# Films with (110) faces: work function and net spin moment per atom

We calculated the work function and net spin moment per atom of 18 films with (110) faces with r2SCAN, using the unnamed code. The results are collected in the table. Before these calculations, all structures had already been relaxed with PBE.

<table>
<tr><th>crystal</th><th>crystal structure</th><th>film</th><th>work function (eV)</th><th>net moment per atom (μB)</th></tr>
<tr><td>CoAu(110)</td><td>P4/mmm</td><td>3.9 Å</td><td>4.881</td><td>1.065</td></tr>
<tr><td>Hf2Fe3Co5(110)</td><td>–</td><td>10 Å, Hf at the surface</td><td>3.820</td><td>1.477</td></tr>
<tr><td>Co(110)</td><td>fcc</td><td>7.5 Å</td><td>4.540</td><td>1.852</td></tr>
<tr><td>Co2Ir(110)</td><td>–</td><td>8 Å, Ir at the surface</td><td>5.147</td><td>1.470</td></tr>
<tr><td>FeCo(110)</td><td>–</td><td>12 Å, Fe at the surface</td><td>4.895</td><td>2.381</td></tr>
<tr><td>AlFeCo2(110)</td><td>–</td><td>8 Å, Al at the surface</td><td>4.678</td><td>1.411</td></tr>
<tr><td>Fe3CoB2(110)</td><td>Fmm2</td><td>5.4 Å</td><td>4.076</td><td>1.478</td></tr>
<tr><td>Fe3Si(110)</td><td>Fm-3m</td><td>9.9 Å</td><td>4.747</td><td>1.766</td></tr>
<tr><td>TiTaO4(110)</td><td>I4_1md</td><td>7.1 Å</td><td>4.497</td><td>0.052</td></tr>
<tr><td>Ni2PdPt(110)</td><td>Pmmm</td><td>8.7 Å</td><td>4.847</td><td>0.673</td></tr>
<tr><td>Fe2NiRu(110)</td><td>P4/mmm</td><td>8.4 Å</td><td>4.784</td><td>2.054</td></tr>
<tr><td>Mn4Al6Co5Ni5(110)</td><td>–</td><td>10 Å, Mn at the surface</td><td>4.680</td><td>1.054</td></tr>
<tr><td>Hf3V3S4O8(110)</td><td>–</td><td>7 Å, S at the surface</td><td>6.235</td><td>0.167</td></tr>
<tr><td>Mn2AlGa(110)</td><td>Pmmm</td><td>10.9 Å</td><td>4.637</td><td>1.517</td></tr>
<tr><td>FeHgPt2(110)</td><td>P4/mmm</td><td>6.1 Å</td><td>4.821</td><td>0.985</td></tr>
<tr><td>MnAlNiSi(110)</td><td>F-43m</td><td>4.0 Å</td><td>4.585</td><td>0.848</td></tr>
<tr><td>Fe2CoPd(110)</td><td>P4/mmm</td><td>7.8 Å</td><td>4.616</td><td>2.082</td></tr>
<tr><td>Co2CuAg(110)</td><td>P4mm</td><td>7.6 Å</td><td>4.505</td><td>0.940</td></tr>
</table>

No clear trend linked the net spin moment per atom to the work function in this set of crystals. For the 8 crystals that contain iron, the mean net spin moment per atom came to 1.704 μB, compared with 0.964 μB for the others. At the top of the range for net spin moment per atom was FeCo(110) with 2.381 μB. At the bottom was TiTaO4(110) with 0.052 μB.